**Calculated density, density of states near the Fermi level and mean nearest-neighbour distance of crystals of two elements**

Density, density of states near the Fermi level and mean nearest-neighbour distance, calculated with PBE+D3(BJ) in Quantum ESPRESSO, for 9 crystals of two elements. Values are below. Mean atomic mass is not a calculated result. It follows from the formula.

```json
[
  {"crystal": "SiC", "structure": "WC type", "density (g/cm³)": 3.8, "DOS within 0.2 eV of the Fermi level (states/eV per atom)": 0.29, "mean atomic mass (u)": 20, "mean nearest-neighbour distance (Å)": 2.072},
  {"crystal": "GeTe2", "structure": "P4_2/nmc", "density (g/cm³)": 5.9, "DOS within 0.2 eV of the Fermi level (states/eV per atom)": 0.40, "mean atomic mass (u)": 109, "mean nearest-neighbour distance (Å)": 2.671},
  {"crystal": "SiTe2", "structure": "CdI2 type", "density (g/cm³)": 6.0, "DOS within 0.2 eV of the Fermi level (states/eV per atom)": 0.47, "mean atomic mass (u)": 94, "mean nearest-neighbour distance (Å)": 2.714},
  {"crystal": "GaSe", "structure": "rock salt", "density (g/cm³)": 6.1, "DOS within 0.2 eV of the Fermi level (states/eV per atom)": 0.40, "mean atomic mass (u)": 74, "mean nearest-neighbour distance (Å)": 2.725},
  {"crystal": "AlGa", "structure": "R-3m", "density (g/cm³)": 4.8, "DOS within 0.2 eV of the Fermi level (states/eV per atom)": 0.39, "mean atomic mass (u)": 48, "mean nearest-neighbour distance (Å)": 2.835},
  {"crystal": "CdTe", "structure": "rock salt", "density (g/cm³)": 7.3, "DOS within 0.2 eV of the Fermi level (states/eV per atom)": 0.44, "mean atomic mass (u)": 120, "mean nearest-neighbour distance (Å)": 3.014},
  {"crystal": "LaBr2", "structure": "P6_3/mmc", "density (g/cm³)": 5.0, "DOS within 0.2 eV of the Fermi level (states/eV per atom)": 1.44, "mean atomic mass (u)": 100, "mean nearest-neighbour distance (Å)": 3.034},
  {"crystal": "Sb2Te", "structure": "P4/nmm", "density (g/cm³)": 7.4, "DOS within 0.2 eV of the Fermi level (states/eV per atom)": 0.50, "mean atomic mass (u)": 124, "mean nearest-neighbour distance (Å)": 3.069},
  {"crystal": "SbTe", "structure": "rock salt", "density (g/cm³)": 6.8, "DOS within 0.2 eV of the Fermi level (states/eV per atom)": 0.65, "mean atomic mass (u)": 125, "mean nearest-neighbour distance (Å)": 3.116}
]
```

The density of states near the Fermi level of LaBr2 is the highest here, 1.44 states/eV per atom. That of SiC is the lowest, 0.29 states/eV per atom. Trend: larger mean nearest-neighbour distance, higher density of states near the Fermi level. It holds for most rows, not all. AlGa and SiTe2 go against this. Mean nearest-neighbour distance: 2.835 Å for AlGa, 2.714 Å for SiTe2. Density of states near the Fermi level: 0.39 states/eV per atom for AlGa, 0.47 states/eV per atom for SiTe2. So AlGa has the larger mean nearest-neighbour distance but the lower density of states near the Fermi level. Close in mean nearest-neighbour distance, not in density of states near the Fermi level. CdTe: 3.014 Å and 0.44 states/eV per atom. LaBr2: 3.034 Å and 1.44 states/eV per atom.